The lattice parameter a and band gap of crystals of space group Cm

For 7 crystals of space group Cm, the following table gives the lattice parameter a and band gap as calculated with vdW-DF3-opt1 in Quantum ESPRESSO 7.5.

| crystal | a (Å) | band gap (eV) |
|---|---|---|
| BiSbTeSe2 | 19.478 | 0.24 |
| CaMg3Se4 | 15.686 | 2.47 |
| ZnHgSe2 | 15.359 | 0.00 |
| TaNb2Al7Cu2 | 13.659 | 0.00 |
| TaNb2Al7Ni2 | 13.516 | 0.00 |
| TaNb2Al7Co2 | 13.465 | 0.00 |
| B2AsP | 12.267 | 1.02 |

We looked for a connection between the band gap and the lattice parameter a in these data, but there is no clear one. The lattice parameter a ranges from 12.267 Å for B2AsP up to 19.478 Å for BiSbTeSe2. If we split the table, the 3 crystals that contain selenium come to a mean lattice parameter a of 16.841 Å, against 13.227 Å for all others.